## Gap between filled and empty levels and maximum atomic spin moment for a set of point defects in crystals that contain gallium

For 6 point defects in crystals that contain gallium, the gap between filled and empty levels and maximum atomic spin moment were calculated with PBE+D3 in CP2K and collected in the table below. Relaxed structures were taken from prior PBE calculations.

```
crystal     crystal structure                                                    defect  gap between filled and empty levels (eV)  max. spin moment of an atom (μB)
Ga2In2As3P                R3m       In vacancy (next to 3 As and 1 P), cell of 31 atoms                                      0.00                              0.60
Ga3In5N8                  P-4                In vacancy (site 4 of 4), cell of 31 atoms                                      0.00                              0.75
Ga5InN6                    Cm                                 C-doped, cell of 36 atoms                                      0.17                              0.51
GaIn5N6                  P3m1                In vacancy (site 2 of 5), cell of 35 atoms                                      0.00                              0.82
GaInN2                 Pmc2_1                              Ga vacancy, cell of 31 atoms                                      0.29                              0.74
GaTe                        –  Te-on-Ga antisite (site 3 of 3), sheet, cell of 36 atoms                                      0.36                              0.39
```

Where the maximum atomic spin moment was larger, the gap between filled and empty levels was mostly smaller. Not every pair followed it. The Ga vacancy in GaInN2 had a larger maximum atomic spin moment than the In vacancy in Ga2In2As3P (0.74 μB against 0.60 μB), but a gap between filled and empty levels of 0.29 eV, which was larger than the 0.00 eV of the In vacancy in Ga2In2As3P. Although the In vacancy in Ga3In5N8 and the Ga vacancy in GaInN2 were close in maximum atomic spin moment, at 0.75 μB and 0.74 μB, their gaps between filled and empty levels of 0.00 eV and 0.29 eV were clearly apart.